# Crystals of four elements: calculated volume per atom, density of states near the Fermi level and formation energy

Calculated values of the volume per atom, density of states near the Fermi level and formation energy are presented for 6 crystals of four elements. The calculations were carried out with the unnamed code at the PBEsol level. Values of the mean atomic mass are derived from the formula rather than from the calculations.

```
crystal             mean atomic mass (u)  volume per atom (Å³)  DOS within 0.2 eV of the Fermi level (states/eV per atom)  formation energy (eV/atom)
HfAlWC (R3m)                       100.3                 14.63                                                      0.443                      -0.349
Ta2WMoP4 (Pmm2)                     95.7                 14.82                                                      0.379                      -0.822
Hf2CuAuSi4 (P-4m2)                  91.2                 15.55                                                      0.401                      -0.509
ZrHf2VN4 (P3m1)                     69.4                 10.77                                                      0.499                      -1.587
HfSi3Ge2C2 (P3m1)                   54.0                 14.82                                                      0.346                       0.110
VCrCN (P4/mmm)                      32.2                  8.39                                                      0.867                      -0.524
```

Of the crystals considered, VCrCN has the highest density of states near the Fermi level, at 0.867 states/eV per atom, whereas HfSi3Ge2C2 has the lowest, at 0.346 states/eV per atom. A higher density of states near the Fermi level is, for the most part, accompanied by a smaller volume per atom. Comparing Hf2CuAuSi4 with HfSi3Ge2C2 illustrates a departure from the trend. With a density of states near the Fermi level of 0.401 states/eV per atom against 0.346 states/eV per atom, Hf2CuAuSi4 might be expected to follow the pattern, yet its volume per atom of 15.55 Å³ is larger than the 14.82 Å³ found for HfSi3Ge2C2.